This page collects calculated linear thermal expansion coefficient at 300 K, Debye temperature and minimum optical phonon frequency for 6 crystals that contain zinc. The calculations used PBEsol in VASP 6.6.1.

| crystal | structure | linear thermal expansion at 300 K (×10⁻⁶/K) | elastic Debye temperature (K) | min. optical phonon at Γ (cm⁻¹) |
|---|---|---|---|---|
| TiZnO3 | R-3 | 9.14 | 521.52 | 138 |
| ZnCdC2O6 | R-3 | 9.66 | 465.97 | 119 |
| BaZn2P2 | I4/mmm | 16.88 | 306.96 | 72 |
| ZnCd2S3 | Imm2 | 4.91 | 254.89 | 54 |
| Zn4Te3S | P-43m | 8.20 | 244.72 | 61 |
| Zn4Te3Se | P-43m | 8.18 | 232.58 | 53 |

The minimum optical phonon frequency ranges from 53 cm⁻¹ for Zn4Te3Se to 138 cm⁻¹ for TiZnO3. In this table, minimum optical phonon frequency and Debye temperature tend to rise together. Compare Zn4Te3S (minimum optical phonon frequency 61 cm⁻¹, Debye temperature 244.72 K) with ZnCd2S3 (minimum optical phonon frequency 54 cm⁻¹, Debye temperature 254.89 K). Here the crystal with the higher minimum optical phonon frequency has the lower Debye temperature.